### Calculation results for crystals of four elements, volume per atom, bulk modulus and shear modulus

Below are 8 crystals of four elements. For each, the volume per atom, bulk modulus and shear modulus were calculated. The calculations used MACE-MPA-0 in MACE 0.3.16.

<table>
<tr><th>crystal</th><th>volume per atom (Å³)</th><th>bulk modulus (GPa)</th><th>shear modulus (GPa)</th></tr>
<tr><td>Hf4TiCN4 (R3m)</td><td>11.421</td><td>271.3</td><td>153.5</td></tr>
<tr><td>Zr2HfVN4 (P4mm)</td><td>11.452</td><td>249.0</td><td>116.6</td></tr>
<tr><td>Sr2TiNbO6 (Fm-3m)</td><td>12.954</td><td>169.4</td><td>89.3</td></tr>
<tr><td>LaFePS (P4/nmm)</td><td>17.936</td><td>114.2</td><td>40.2</td></tr>
<tr><td>AlGaIn6P8 (Pm)</td><td>25.206</td><td>71.2</td><td>30.8</td></tr>
<tr><td>CdSnPb4Te6 (P-3m1)</td><td>33.773</td><td>39.2</td><td>15.9</td></tr>
<tr><td>KNa2CuO2 (I4mm)</td><td>17.612</td><td>37.9</td><td>7.9</td></tr>
<tr><td>ZnHgPb6Se8 (P2/m)</td><td>30.172</td><td>25.3</td><td>14.6</td></tr>
</table>

Where the shear modulus is higher, the bulk modulus is mostly higher too. ZnHgPb6Se8 is an exception. Its shear modulus is higher than that of KNa2CuO2, 14.6 GPa against 7.9 GPa. Yet its bulk modulus is lower, 25.3 GPa against 37.9 GPa. The bulk modulus ranges from 25.3 GPa for ZnHgPb6Se8 to 271.3 GPa for Hf4TiCN4.